Calculations with r2SCAN+SOC in VASP 6.6.1 gave the net spin moment per atom, maximum atomic orbital moment and density of states near the Fermi level of 12 crystals that contain iron, which the table reports. The structures used here come from a prior relaxation with r2SCAN.

| crystal | net moment per atom (μB) | max. orbital moment of an atom (μB) | DOS within 0.2 eV of the Fermi level (states/eV per atom) |
|---|---|---|---|
| TaFePb2O6 (P4/mmm) | 0.5 | 0.03 | 0.111 |
| Ba2TaFeO6 (P4/mmm) | 0.5 | 0.04 | 0.153 |
| Fe3As (Cu3Au type) | 2.1 | 0.05 | 0.390 |
| Fe3As (P6_3/mmc) | 2.0 | 0.06 | 0.474 |
| Fe3As (Pm-3n) | 2.0 | 0.05 | 0.578 |
| FeNi3 (Cu3Au type) | 1.3 | 0.05 | 0.581 |
| FeO (rock salt) | 2.0 | 0.06 | 0.612 |
| FePd3 (Cu3Au type) | 1.1 | 0.06 | 0.644 |
| FeTe (NiAs type) | 1.4 | 0.05 | 0.895 |
| Fe3Pt (Cu3Au type) | 2.3 | 0.09 | 0.964 |
| FeS (rock salt) | 2.0 | 0.08 | 1.113 |
| FeSe (rock salt) | 2.0 | 0.11 | 1.596 |

FeSe shows the highest density of states near the Fermi level in the table, 1.596 states/eV per atom. The lowest density of states near the Fermi level, 0.111 states/eV per atom, belongs to TaFePb2O6. As a tendency, the crystals with the higher densities of states near the Fermi level also have the larger maximum atomic orbital moments. FeTe and Fe3As (P6_3/mmc) depart from this tendency. The density of states near the Fermi level of FeTe is higher (0.895 states/eV per atom against 0.474 states/eV per atom), but its maximum atomic orbital moment is smaller (0.05 μB against 0.06 μB).